### Point defects in crystals that contain mercury: distance to the site's neighbours and density of states near the Fermi level

Calculations with PBE in VASP 6.6.1 gave the distance to the site's neighbours and density of states near the Fermi level shown here. The set covers 8 point defects in crystals that contain mercury.

```
crystal     crystal structure                      defect  mean distance to neighbours (Å)  DOS within 0.4 eV of the Fermi level (states/eV per atom)
BaHg                CsCl type  Cd-doped, cell of 32 atoms                            3.666                                                      0.797
NaHg                     Cmcm                      25% Cd                            3.441                                                      0.408
Mg6HgSn                P4/mmm  Zn-doped, cell of 32 atoms                            3.100                                                      0.397
InHg                     R-3m                    6.25% Zn                            3.040                                                      0.391
MgHgPtSi               P6_3mc  Al-doped, cell of 32 atoms                            2.871                                                      0.359
Ca3Hg3As2P                 P3  Ge-doped, cell of 27 atoms                            3.083                                                      0.348
LiMgHgPd                F-43m  Zn-doped, cell of 32 atoms                            2.709                                                      0.337
HgPt2Se3                P-3m1                      25% Sb                            3.020                                                      0.222
```

A higher density of states near the Fermi level usually goes with a larger distance to the site's neighbours in this table. The trend fails for InHg with 6.25% Zn against Ge-doped Ca3Hg3As2P. Density of states near the Fermi level: 0.391 states/eV per atom and 0.348 states/eV per atom. Distance to the site's neighbours: 3.040 Å and 3.083 Å. The distance to the site's neighbours of InHg with 6.25% Zn is smaller despite the higher density of states near the Fermi level. Of all entries, Cd-doped BaHg shows the largest distance to the site's neighbours, 3.666 Å. At the other end is Zn-doped LiMgHgPd, with 2.709 Å. Among the 3 crystals that contain magnesium, the mean distance to the site's neighbours is 2.893 Å. Among the others it is 3.250 Å.